## Calculated work function, surface energy and density of states near the Fermi level of films that contain nitrogen

Calculations with LDA in VASP give the work function, surface energy and density of states near the Fermi level of the 6 films that contain nitrogen listed below.

```
crystal,crystal structure,film,work function (eV),surface energy (J/m²),DOS within 0.2 eV of the Fermi level (states/eV per atom)
ZrTi4N5(110),I4/mmm,8.5 Å,2.89,1.59,0.47
LaNiBN(100),P4/nmm,3.7 Å,3.00,1.78,0.55
Hf4CN2(100),I4/mmm,8.9 Å,3.23,1.98,0.40
VN(110),zinc blende,4.6 Å,4.64,2.01,0.94
Mo2N(10-11),R-3m,9.8 Å,4.32,2.77,0.65
ZrN(110),rock salt,6.4 Å,3.25,3.14,0.46
```

As a rule, though not without exceptions, a higher surface energy goes with a larger work function in this table. ZrN(110) and VN(110) go against the tendency. With 3.14 J/m² against 2.01 J/m², the surface energy of ZrN(110) is higher, while its work function, 3.25 eV, is smaller than that of VN(110), 4.64 eV. VN(110) has the largest work function in the table, 4.64 eV, and ZrTi4N5(110) has the smallest, at 2.89 eV.